# Minimum optical phonon frequency and bulk modulus across crystals that contain vanadium

The table lists the minimum optical phonon frequency and bulk modulus of 9 crystals that contain vanadium, calculated with PET-OMat-S in UPET.

| crystal | structure | min. optical phonon at Γ (cm⁻¹) | bulk modulus (GPa) |
|---|---|---|---|
| VBrN | Cmmm | -455.03 | 107.8 |
| LaVN2 | P4/mmm | -362.64 | 145.4 |
| VAlO3 | cubic perovskite | -274.96 | 192.5 |
| CsV2P2 | I4/mmm | 60.38 | 36.6 |
| V2Co3PtSi2 | Pm | 72.33 | 170.1 |
| VNiSiGe | Pmn2_1 | 93.52 | 154.8 |
| Ti3V3C2N4 | C2/m | 119.53 | 258.1 |
| Nb5VN3 | Cm | 133.32 | 236.8 |
| Ta2VCN2 | Amm2 | 163.08 | 278.7 |

Looking across the table, bulk modulus and minimum optical phonon frequency mostly move together, a higher bulk modulus usually meaning a higher minimum optical phonon frequency. LaVN2 runs against this trend: its bulk modulus is higher than that of CsV2P2 (145.4 GPa against 36.6 GPa), yet its minimum optical phonon frequency, at -362.64 cm⁻¹, is lower than the 60.38 cm⁻¹ of CsV2P2. In this set, the bulk modulus is highest for Ta2VCN2 (278.7 GPa) and lowest for CsV2P2 (36.6 GPa).

Imaginary phonon frequencies appear in the table as negative numbers. Their presence means this form of the structure is not stable.